### Films with (001) faces that contain iodine: minimum direct gap, electron affinity and mean nearest-neighbour distance

The table lists the minimum direct gap, electron affinity and mean nearest-neighbour distance of 9 films with (001) faces that contain iodine, as calculated with PBEsol in Quantum ESPRESSO.

```
crystal	crystal structure	film	minimum direct gap (eV)	electron affinity (eV)	mean nearest-neighbour distance (Å)
Cs2KI3(001)	–	10 Å, Cs at the surface	3.780	1.1	3.502
CsI(001)	rock salt	7.6 Å	4.007	1.5	3.751
RbI(001)	–	8 Å, Rb at the surface	3.810	1.8	3.557
CsBaI3(001)	Pnma	10.1 Å	3.673	1.9	3.469
KI(001)	–	8 Å, K at the surface	3.751	2.0	3.380
NaI(001)	rock salt	12.8 Å	3.721	2.3	3.163
KNa2I3(001)	–	10 Å, Na at the surface	3.461	2.7	3.281
Cd2P3I(001)	C2/c	7.4 Å	0.361	4.5	2.459
NaIO4(001)	I4_1/a	14.7 Å	1.980	6.2	1.910
```

Crystals with a larger electron affinity tend to have a smaller mean nearest-neighbour distance. This tendency is not followed by CsI(001) and Cs2KI3(001). Although CsI(001) has the larger electron affinity (1.5 eV against 1.1 eV), its mean nearest-neighbour distance is larger (3.751 Å against 3.502 Å).